Elastic constant C13 and elastic constant C11 for a set of crystals of space group P6_3/mmc

With PET-OMat-S in UPET, the elastic constant C13 and elastic constant C11 were calculated for 12 crystals of space group P6_3/mmc. The table collects the results.

```
crystal   C13 (GPa)  C11 (GPa)
RbTaBr3          -4       19.6
VHI               3       59.5
SrLi4             8       23.1
CaLi2             9       19.3
Na2LiSn          11       31.6
CaMg2            17       51.3
Ac3Si            28       43.6
MgCrN2           74      514.8
Nb2MnCo3        122      333.7
Ni2Mo           157      381.6
Nb4GeC3         168      392.3
TaW2C2          235      441.1
```

At the top end of the elastic constant C11 range stands MgCrN2 with 514.8 GPa. The bottom end is CaLi2 with 19.3 GPa. Sorting by elastic constant C11 brings out a trend: the elastic constant C13 is mostly higher where the elastic constant C11 is higher, even if not in every case. One exception is VHI: its elastic constant C11 is higher than that of Na2LiSn (59.5 GPa against 31.6 GPa), yet its elastic constant C13 is lower, at 3 GPa against 11 GPa. In the comparison of MgCrN2 with Ni2Mo, the tendency breaks down as well. The elastic constant C11 is higher for MgCrN2 (514.8 GPa) than for Ni2Mo (381.6 GPa), but the elastic constant C13 of MgCrN2, 74 GPa, is lower than the 157 GPa found for Ni2Mo. A mean elastic constant C11 of 24.7 GPa is found for the 3 crystals that contain lithium, and one of 248.6 GPa for all others.